## Computed electron affinity, band gap and ionisation energy for films that contain indium

For 7 films that contain indium, we calculated the electron affinity, band gap and ionisation energy with r2SCAN+D3(BJ), using the unnamed code, and the results are collected in the table below. The crystal structures used here had been relaxed beforehand with a different method, PBEsol.

```
crystal             crystal structure    film  electron affinity (eV)  band gap (eV)  ionisation energy (eV)
Ga2In3As2P3(11-20)                R3m   4.1 Å                   3.586           1.96                    5.55
AlIn4As3P2(100)                 I-4m2   4.2 Å                   3.548           1.90                    5.44
Ga3In2As5(11-20)                  R3m   4.1 Å                   3.578           1.83                    5.41
GaInN2(010)                        Cm   6.7 Å                   4.476           1.19                    5.67
AlGaIn2As3P(010)                   Cm  10.3 Å                   4.171           1.17                    5.34
AlGa2In3As3P3(010)                 Cm   6.1 Å                   4.766           0.67                    5.44
AlIn2Sb2As(100)                  Imm2   6.6 Å                   4.577           0.34                    4.92
```

- The values of the band gap span from 0.34 eV, found for AlIn2Sb2As(100), to 1.96 eV, found for Ga2In3As2P3(11-20).
- The electron affinity and the band gap largely run against each other, so a larger electron affinity mostly comes with a smaller band gap.
- Compare Ga2In3As2P3(11-20) with AlIn4As3P2(100). The electron affinity is larger for Ga2In3As2P3(11-20) (3.586 eV against 3.548 eV), but the band gap of Ga2In3As2P3(11-20) is larger (1.96 eV against 1.90 eV).
- Averaged over the 4 crystals that contain aluminium, the band gap is 1.02 eV, compared with 1.66 eV for the remaining ones.